The table below lists the outward shift of the neighbours and maximum shift of a host atom of 10 point defects in crystals that contain carbon, all calculated with PET-MAD-S 1.6 in UPET 0.3.1.

\begin{tabular}{lrrrr}
\hline
crystal & crystal structure & defect & mean outward shift of neighbours (Å) & max. shift of a host atom (Å) \\
\hline
Ti2CN & R-3m & N vacancy, cell of 27 atoms & 0.082 & 0.09 \\
HfTi2CN2 & I4/mmm & Hf-on-Ti antisite, cell of 30 atoms & 0.034 & 0.05 \\
Zr2CN & P4/nmm & C-on-N antisite, cell of 32 atoms & -0.019 & 0.03 \\
TiNbCN & R3m & C-on-N antisite, cell of 28 atoms & -0.032 & 0.04 \\
Ta2NbC3 & P-3m1 & C vacancy (next to 3 Nb and 3 Ta), cell of 23 atoms & 0.033 & 0.06 \\
WSi4C5 & R3m & Si vacancy (site 2 of 4), cell of 39 atoms & 0.216 & 0.24 \\
ZrTa2C3 & P-3m1 & C vacancy (next to 6 Ta), cell of 23 atoms & 0.066 & 0.07 \\
Ta3Nb3C2N4 & Cm & N vacancy (site 3 of 4), cell of 35 atoms & -0.015 & 0.05 \\
ZrHfC2 & R-3m & Zr-on-Hf antisite, cell of 28 atoms & 0.012 & 0.01 \\
Hf2CS & R-3m & Hf-on-S antisite, cell of 28 atoms & 0.024 & 0.29 \\
\hline
\end{tabular}

Sorting the crystals by maximum shift of a host atom reveals a general tendency for the outward shift of the neighbours to be larger where the maximum shift of a host atom is larger. A counterexample is provided by the Hf-on-S antisite in Hf2CS, whose maximum shift of a host atom of 0.29 Å is larger than the 0.07 Å of the C vacancy in ZrTa2C3, while its outward shift of the neighbours of 0.024 Å is smaller than that of the C vacancy in ZrTa2C3, which is 0.066 Å. The 3 crystals that contain niobium have a mean outward shift of the neighbours of -0.005 Å, while the mean for the remaining crystals is 0.059 Å.